**Volume per atom and density of crystals of space group P-6m2 that contain tungsten: calculated values**

Calculations with PBEsol in VASP 6.6.1 gave the volume per atom and density of 14 crystals of space group P-6m2 that contain tungsten, which the table reports. The mean atomic mass is taken from the formula, not calculated.

```
crystal    volume per atom (Å³)  mean atomic mass (u)  density (g/cm³)
TaAlW                    16.547                 130.6             13.1
TaW2N3                   10.279                  98.4             15.9
TaW4C5                   10.499                  97.6             15.4
NbW4C5                   10.494                  88.8             14.1
HfW2MoN4                 10.320                  87.3             14.0
ZrHfW2N4                 10.873                  86.7             13.2
VW4C5                    10.092                  84.6             13.9
Ta4Cr3WN8                 9.707                  73.5             12.6
Ru2WN3                   10.107                  71.3             11.7
AlCo6W                   11.061                  70.6             10.6
WMo2C3                   10.224                  68.6             11.1
TiWN2                     9.651                  64.9             11.2
WMo6C7                   10.196                  60.3              9.8
CaMg14W                  22.205                  35.3              2.6
```

In the table, the density of TaW2N3 (15.9 g/cm³) is the highest, and that of CaMg14W (2.6 g/cm³) the lowest. As a tendency, the crystals with the higher mean atomic masses also have the higher densities. TaAlW and NbW4C5 depart from this tendency. The mean atomic mass of TaAlW is higher (130.6 u against 88.8 u), but its density is lower (13.1 g/cm³ against 14.1 g/cm³). Density equals mean atomic mass over volume per atom. For TaAlW the volume per atom is 16.547 Å³, for NbW4C5 it is 10.494 Å³. The extra room taken by the atoms of TaAlW makes it less dense than NbW4C5 despite their greater mass. A further exception concerns AlCo6W and TiWN2: AlCo6W has the higher mean atomic mass (70.6 u against 64.9 u), yet its density is lower (10.6 g/cm³ against 11.2 g/cm³). The comparison of AlCo6W and TiWN2 is decided by volume per atom. The atoms of AlCo6W take up 11.061 Å³ each, those of TiWN2 9.651 Å³. Dividing the mean atomic mass by these volumes gives AlCo6W the lower density, although its atoms are heavier. The 4 crystals that contain tantalum have a mean density of 14.2 g/cm³, the others a mean of 11.2 g/cm³.